Computed defect formation energy and maximum gap near the Fermi level of caesium vacancies

For 7 caesium vacancies, defect formation energy and maximum gap near the Fermi level were calculated with PBE in VASP. The table sums up what came out.

| crystal | crystal structure | defect | defect formation energy (eV) | max. gap near the Fermi level (eV) |
|---|---|---|---|---|
| CsH | CsCl type | Cs vacancy, cell of 31 atoms | 1.7 | 2.56 |
| CsPt2Se3 | R-3m | Cs vacancy, cell of 23 atoms | 2.7 | 0.98 |
| Cs2AgSbCl6 | Fm-3m | Cs vacancy, cell of 29 atoms | 4.0 | 1.44 |
| CsCaCl3 | Cmmm | Cs vacancy, −1.5% biaxial strain in the (110) plane, cell of 29 atoms | 5.4 | 5.53 |
| CsRbZrCl6 | F-43m | Cs vacancy, cell of 35 atoms | 5.5 | 3.67 |
| CsCdF3 | cubic perovskite | Cs vacancy, cell of 39 atoms | 5.8 | 3.36 |
| CsHF2 | I4/mcm | Cs vacancy, cell of 31 atoms | 6.4 | 6.69 |

The largest maximum gap near the Fermi level in the table belongs to the Cs vacancy in CsHF2, at 6.69 eV, and the smallest to the Cs vacancy in CsPt2Se3, at 0.98 eV. Sorting by defect formation energy mostly sorts by maximum gap near the Fermi level as well: crystals with a higher defect formation energy generally show a larger maximum gap near the Fermi level. The Cs vacancy in CsCdF3 and the Cs vacancy in CsCaCl3 are a case where it does not hold. The Cs vacancy in CsCdF3 has 5.8 eV for defect formation energy and the Cs vacancy in CsCaCl3 has 5.4 eV, yet the maximum gap near the Fermi level of the Cs vacancy in CsCdF3 is smaller, at 3.36 eV against 5.53 eV.

Defect energies are for neutral defects, with atoms exchanged with the pure elements.